Calculated elastic constant C44, maximum zone-centre phonon frequency without LO shift, formation energy and elastic constant C12 for crystals that contain aluminium

Listed below are 11 crystals that contain aluminium. Their elastic constant C44, maximum zone-centre phonon frequency without LO shift, formation energy and elastic constant C12 were calculated in UPET with PET-OMAD-S.

```
crystal     structure  C44 (GPa)  max. phonon at Γ, no LO shift (cm⁻¹)  formation energy (eV/atom)  C12 (GPa)
AlIn2BiP2        P3m1       12.1                                399.90                       −0.12         45
AlTl5Bi6       I4/mmm       12.4                                112.72                        0.03         46
AlIn3Sb3P        P3m1       19.5                                307.58                       −0.08         35
AlIn5As3P3       P3m1       25.6                                353.45                       −0.23         42
Al2AsP           P3m1       31.3                                409.39                       −0.49         55
TiAl4          I4/mmm       34.2                                291.29                       −0.16         47
Al3InP4         I-42m       49.6                                437.38                       −0.47         62
AlCu        CsCl type       61.6                                249.72                       −0.16        123
TaAl7Rh3W        P312       62.5                                379.41                       −0.38        133
Sc4AlN5          R-3m      144.8                                679.81                       −1.92        104
GaAlN2          I-42d      150.7                                703.75                       −1.04        145
```

Maximum zone-centre phonon frequency without LO shift tends to fall as formation energy rises in this table. For AlIn2BiP2 the formation energy is higher than for AlIn5As3P3 (−0.12 eV/atom, −0.23 eV/atom), but the maximum zone-centre phonon frequency without LO shift is higher (399.90 cm⁻¹, 353.45 cm⁻¹). A further exception: although the formation energy of AlIn3Sb3P (−0.08 eV/atom) is higher than that of AlCu (−0.16 eV/atom), the maximum zone-centre phonon frequency without LO shift of AlIn3Sb3P (307.58 cm⁻¹) is higher than that of AlCu (249.72 cm⁻¹). AlTl5Bi6 tops the table in formation energy with 0.03 eV/atom, and Sc4AlN5 comes last with −1.92 eV/atom.